The following table contains calculated lattice parameter a and lattice parameter b for 8 crystals of space group Ccce. All calculations used r2SCAN and were run in GPAW 26.7.0.

```
crystal  a (Å)   b (Å)
Ga4Ag     5.42  12.262
AgSn4     6.48  12.193
PdSb4     6.35  12.070
In4Au     6.41  12.041
AuSn4     6.48  12.024
PdSn4     6.46  11.588
Mg4Pd     6.21  11.371
PtSi4     5.55   9.941
```

The mean lattice parameter a is 6.47 Å for the 3 crystals that contain tin and 5.99 Å for those that do not. Within this set, the lattice parameter a shows no systematic dependence on the lattice parameter b.